Calculations with ABINIT at the PBEsol level supply the band gaps of the 10 crystals that contain indium assembled in the table. Only the mean atomic mass is independent of the calculations, being determined by the formula alone.

\begin{tabular}{lrr}
\hline
crystal & mean atomic mass (u) & band gap (eV) \\
\hline
InAu5 (Pmm2) & 183.3 & 0.00 \\
InTe (rock salt) & 121.2 & 0.00 \\
AlGaIn2Se6 (P-6m2) & 80.0 & 0.00 \\
AlIn3AsP3 (P1) & 67.4 & 0.86 \\
In3B2As3P2 (R3m) & 65.3 & 0.00 \\
AlInAsP (R3m) & 61.9 & 1.15 \\
GaInP2 (Aem2) & 61.6 & 1.04 \\
Al2GaInP4 (Cm) & 45.3 & 1.36 \\
Al2InN3 (Cc) & 35.1 & 2.04 \\
Al4Ga3InN8 (Cm) & 34.0 & 2.04 \\
\hline
\end{tabular}

Averaged over the 6 crystals that contain aluminium, the band gap is 1.24 eV, while the other crystals average 0.26 eV. Taken together, the entries show the mean atomic mass falling as the band gap grows in most cases, so that a larger band gap mostly goes with a lower mean atomic mass. A counterexample is provided by AlIn3AsP3, whose band gap is larger than that of In3B2As3P2 (0.86 eV against 0.00 eV) while its mean atomic mass is higher (67.4 u against 65.3 u).

Band gaps calculated with PBEsol are usually smaller than measured ones.